For 6 crystals of space group Fmm2 that contain fluorine, the band gap, lattice parameter c and lattice parameter b were calculated with optB88-vdW using CP2K 2026.2. The results are collected in the following table.

```
crystal	band gap (eV)	c (Å)	b (Å)
Cs2PtI3F3	0.2	11.4852	11.07
Cs2PtBr3F3	1.1	10.4123	10.57
Cs2PtCl3F3	1.7	9.8217	10.26
Cd3Br3ClF2	2.0	11.4697	11.05
Cd3BrCl3F2	2.3	10.7859	11.19
Cs2PtH3F3	2.3	8.8932	9.19
```

Crystals with a larger lattice parameter c tend to have a larger lattice parameter b as well, although the relation is not strict. The trend does not hold for all pairs. The lattice parameter c of Cs2PtI3F3 is larger than that of Cd3BrCl3F2 (11.4852 Å against 10.7859 Å), but its lattice parameter b is smaller (11.07 Å against 11.19 Å). Of all crystals listed, Cd3BrCl3F2 shows the largest lattice parameter b (11.19 Å). At the other end of the range stands Cs2PtH3F3, with 9.19 Å. Averaged over the 3 crystals that contain bromine, the lattice parameter b is 10.94 Å. The average for the other crystals is 10.17 Å.